### Elastic constant C11, elastic constant C13, elastic constant C33 and Poisson's ratio of crystals that contain nitrogen

Here are 14 crystals that contain nitrogen. Their elastic constant C11, elastic constant C13, elastic constant C33 and Poisson's ratio were calculated with PET-OMAD-S in UPET 0.3.1.

| crystal | C11 (GPa) | C13 (GPa) | C33 (GPa) | Poisson's ratio |
|---|---|---|---|---|
| GaInAs2N4 (P3m1) | 164 | 74.10 | 181.9 | 0.4412 |
| LuYGaN3 (P3m1) | 289 | 107.75 | 304.1 | 0.3677 |
| Al2InSbN2 (I-4m2) | 133 | 93.36 | 140.6 | 0.3661 |
| ScInN2 (R3m) | 216 | 89.91 | 223.7 | 0.3510 |
| In3AsPN (P3m1) | 109 | 47.65 | 139.7 | 0.3289 |
| Al3AsPN (P3m1) | 128 | 58.46 | 208.4 | 0.3231 |
| HfTaVN3 (P3m1) | 392 | 211.32 | 389.3 | 0.3101 |
| InBSbN (R3m) | 174 | 47.37 | 201.1 | 0.3045 |
| ScAlGa4N6 (P3m1) | 302 | 97.96 | 325.1 | 0.3016 |
| YInN2 (R-3m) | 317 | 91.65 | 277.2 | 0.2843 |
| MgGeN2 (I-42d) | 238 | 131.62 | 172.4 | 0.2830 |
| ZrHfNb2N4 (P-6m2) | 457 | 165.37 | 455.7 | 0.2763 |
| MgZr2N3Cl (P4/mmm) | 381 | 33.42 | 393.2 | 0.2575 |
| WN2 (P6_3/mmc) | 559 | 204.27 | 942.3 | 0.2461 |

A higher elastic constant C11 usually goes with a lower Poisson's ratio. LuYGaN3 and Al3AsPN go against this: LuYGaN3 has the higher elastic constant C11 (289 GPa vs 128 GPa), yet its Poisson's ratio is higher (0.3677 vs 0.3231). Mean Poisson's ratio: 0.3702 for the 3 crystals that contain gallium, 0.3028 for the others. The Poisson's ratio ranges from 0.2461 for WN2 to 0.4412 for GaInAs2N4.